# Crystals that contain fluorine: density and volume per atom

The table below gives the density and volume per atom of 11 crystals that contain fluorine, calculated with PBE in VASP. Do not confuse the mean atomic mass with the calculated values. It is taken from the formula.

\begin{tabular}{lrrrr}
\hline
crystal & structure & density (g/cm³) & mean atomic mass (u) & volume per atom (Å³) \\
\hline
YPt3F2 & P6/mmm & 11.67 & 119 & 16.89 \\
Hf2F3 & Pm-3m & 8.40 & 83 & 16.36 \\
TaF3 & P4/mmm & 5.53 & 59 & 17.88 \\
TeF & zinc blende & 4.97 & 73 & 24.50 \\
MgCdF4 & P-6m2 & 4.22 & 35 & 13.94 \\
InH2F3 & R-3m & 3.86 & 29 & 12.45 \\
BeGeF4 & Cmmm & 3.80 & 26 & 11.48 \\
AlHF2 & P-3m1 & 3.08 & 16 & 8.88 \\
NaF & wurtzite & 2.24 & 21 & 15.56 \\
CaF & zinc blende & 2.21 & 30 & 22.16 \\
NaHF2 & R-3m & 2.09 & 15 & 12.30 \\
\hline
\end{tabular}

In most cases, going to a crystal with a larger volume per atom also brings a higher mean atomic mass. A counterexample is CaF, which has a larger volume per atom than Hf2F3 (22.16 Å³ against 16.36 Å³) and still a mean atomic mass that is lower (30 u against 83 u). The same thing happens for TeF and YPt3F2. Although TeF has the larger volume per atom of the two (24.50 Å³ compared with 16.89 Å³), its mean atomic mass (73 u) is lower than that of YPt3F2 (119 u). The mean volume per atom is 11.21 Å³ for the 3 crystals that contain hydrogen and 17.35 Å³ for all the others.